The formation energy, elastic constant C44, elastic constant C13 and bulk modulus given below for 11 crystals that contain zirconium were obtained from PET-OMAD-S calculations performed with UPET.

```json
[
  {"crystal": "ZrCu2Sb2", "structure": "P-3m1", "formation energy (eV/atom)": -0.2412, "C44 (GPa)": 22.6, "C13 (GPa)": 39, "bulk modulus (GPa)": 67.91},
  {"crystal": "ZrZnAgC2", "structure": "I-4m2", "formation energy (eV/atom)": 0.5191, "C44 (GPa)": 1.0, "C13 (GPa)": 70, "bulk modulus (GPa)": 102.83},
  {"crystal": "Zr2TiNb3", "structure": "P-6m2", "formation energy (eV/atom)": 0.1686, "C44 (GPa)": 1.4, "C13 (GPa)": 79, "bulk modulus (GPa)": 126.17},
  {"crystal": "ZrTi2CN2", "structure": "I4/mmm", "formation energy (eV/atom)": -1.5530, "C44 (GPa)": 127.7, "C13 (GPa)": 100, "bulk modulus (GPa)": 245.75},
  {"crystal": "ZrTaCN", "structure": "P4/mmm", "formation energy (eV/atom)": -1.2703, "C44 (GPa)": 92.3, "C13 (GPa)": 110, "bulk modulus (GPa)": 269.77},
  {"crystal": "ZrHfAlN3", "structure": "I4mm", "formation energy (eV/atom)": -1.5965, "C44 (GPa)": 144.8, "C13 (GPa)": 122, "bulk modulus (GPa)": 240.57},
  {"crystal": "Zr5C2N3", "structure": "R-3m", "formation energy (eV/atom)": -1.6099, "C44 (GPa)": 172.1, "C13 (GPa)": 149, "bulk modulus (GPa)": 230.07},
  {"crystal": "Zr2Pd12Si3Ge", "structure": "P-6", "formation energy (eV/atom)": -0.7019, "C44 (GPa)": 47.6, "C13 (GPa)": 154, "bulk modulus (GPa)": 181.88},
  {"crystal": "ZrHf2CN2", "structure": "P3m1", "formation energy (eV/atom)": -1.6864, "C44 (GPa)": 182.6, "C13 (GPa)": 155, "bulk modulus (GPa)": 239.30},
  {"crystal": "ZrHf2MoN4", "structure": "P3m1", "formation energy (eV/atom)": -1.2837, "C44 (GPa)": 127.7, "C13 (GPa)": 196, "bulk modulus (GPa)": 256.01},
  {"crystal": "ZrTa5C6", "structure": "P-3m1", "formation energy (eV/atom)": -0.7569, "C44 (GPa)": 210.4, "C13 (GPa)": 212, "bulk modulus (GPa)": 290.10}
]
```

ZrZnAgC2 shows the highest formation energy of all entries, 0.5191 eV/atom. At the other end of the range lies ZrHf2CN2, with -1.6864 eV/atom. There is a general tendency for the formation energy to decrease as the elastic constant C44 increases. ZrTa5C6 and ZrTi2CN2 provide a counterexample. The elastic constant C44 of ZrTa5C6 is higher (210.4 GPa against 127.7 GPa), but the formation energy of ZrTa5C6 is higher (-0.7569 eV/atom against -1.5530 eV/atom).

It should be borne in mind that these calculations give no indication of whether every crystal listed can be synthesised. Some are known only as hypothetical structures.